For 8 crystals of space group I4mm that contain fluorine, the effective hole mass, lattice parameter c and formation energy were calculated with PBEsol using VASP, and the results are given below.

```json
[
  {"crystal": "Hg2IF", "hole mass (mₑ)": 0.66, "c (Å)": 10.85, "formation energy (eV/atom)": -0.71},
  {"crystal": "TlNiAgF4", "hole mass (mₑ)": 1.34, "c (Å)": 12.75, "formation energy (eV/atom)": -1.40},
  {"crystal": "Cs2InAgClF5", "hole mass (mₑ)": 1.43, "c (Å)": 9.28, "formation energy (eV/atom)": -2.19},
  {"crystal": "KMnTlF4", "hole mass (mₑ)": 1.19, "c (Å)": 13.39, "formation energy (eV/atom)": -2.27},
  {"crystal": "KNaNiF4", "hole mass (mₑ)": 1.24, "c (Å)": 12.37, "formation energy (eV/atom)": -2.27},
  {"crystal": "KNaMnF4", "hole mass (mₑ)": 1.19, "c (Å)": 12.51, "formation energy (eV/atom)": -2.51},
  {"crystal": "CsKMnF4", "hole mass (mₑ)": 1.21, "c (Å)": 13.94, "formation energy (eV/atom)": -2.58},
  {"crystal": "RbKMnF4", "hole mass (mₑ)": 1.17, "c (Å)": 13.44, "formation energy (eV/atom)": -2.59}
]
```

At 1.43 mₑ, the effective hole mass of Cs2InAgClF5 is the largest in the table. The smallest is that of Hg2IF, at 0.66 mₑ. Here the lattice parameter c shows no consistent relation to the effective hole mass.